For 13 crystals of space group Fm-3m, I calculated the elastic constant C12, longitudinal speed of sound and shear modulus with PET-MAD-S 1.6 in UPET. The results are in the table below.

```json
[
  {"crystal": "K2SnI6", "C12 (GPa)": 10.2, "longitudinal speed of sound (km/s)": 2.1, "shear modulus (GPa)": 4.82},
  {"crystal": "Cs2CdPbI6", "C12 (GPa)": 10.7, "longitudinal speed of sound (km/s)": 2.4, "shear modulus (GPa)": 7.59},
  {"crystal": "Cs2RbBiH6", "C12 (GPa)": 5.1, "longitudinal speed of sound (km/s)": 2.6, "shear modulus (GPa)": 9.53},
  {"crystal": "Cs2SnPbCl6", "C12 (GPa)": 10.5, "longitudinal speed of sound (km/s)": 3.1, "shear modulus (GPa)": 9.60},
  {"crystal": "K6CdCl8", "C12 (GPa)": 7.5, "longitudinal speed of sound (km/s)": 3.8, "shear modulus (GPa)": 9.96},
  {"crystal": "Cs2CdPbBr6", "C12 (GPa)": 12.6, "longitudinal speed of sound (km/s)": 2.8, "shear modulus (GPa)": 10.37},
  {"crystal": "Cs2CdPbCl6", "C12 (GPa)": 15.9, "longitudinal speed of sound (km/s)": 3.3, "shear modulus (GPa)": 11.80},
  {"crystal": "Cs2CdPbF6", "C12 (GPa)": 25.9, "longitudinal speed of sound (km/s)": 3.7, "shear modulus (GPa)": 21.67},
  {"crystal": "Ba2ZnWS6", "C12 (GPa)": 57.7, "longitudinal speed of sound (km/s)": 4.7, "shear modulus (GPa)": 29.48},
  {"crystal": "Ba2MgWS6", "C12 (GPa)": 41.3, "longitudinal speed of sound (km/s)": 4.8, "shear modulus (GPa)": 33.67},
  {"crystal": "InPt7", "C12 (GPa)": 181.8, "longitudinal speed of sound (km/s)": 3.7, "shear modulus (GPa)": 46.69},
  {"crystal": "Pt7Sn", "C12 (GPa)": 213.4, "longitudinal speed of sound (km/s)": 3.9, "shear modulus (GPa)": 47.43},
  {"crystal": "AlRe3", "C12 (GPa)": 269.1, "longitudinal speed of sound (km/s)": 4.7, "shear modulus (GPa)": 60.35}
]
```

- In the table, Ba2MgWS6 has the highest longitudinal speed of sound and K2SnI6 the lowest longitudinal speed of sound, with values of 4.8 km/s and 2.1 km/s respectively.
- The shear modulus and the longitudinal speed of sound tend to rise together: crystals with a higher shear modulus mostly show a higher longitudinal speed of sound.
- This does not hold for Cs2CdPbCl6 and K6CdCl8. The shear modulus of Cs2CdPbCl6 is higher, at 11.80 GPa against 9.96 GPa, but its longitudinal speed of sound is lower, at 3.3 km/s against 3.8 km/s.
- Comparing InPt7 with Ba2ZnWS6 gives a further counterexample: the shear modulus is 46.69 GPa for InPt7 and 29.48 GPa for Ba2ZnWS6, whereas the longitudinal speed of sound is 3.7 km/s for InPt7 and 4.7 km/s for Ba2ZnWS6, so the longitudinal speed of sound of InPt7 is lower despite its higher shear modulus.
- Averaged over the 6 crystals that contain caesium, the longitudinal speed of sound is 3.0 km/s. For the remaining crystals it is 4.0 km/s.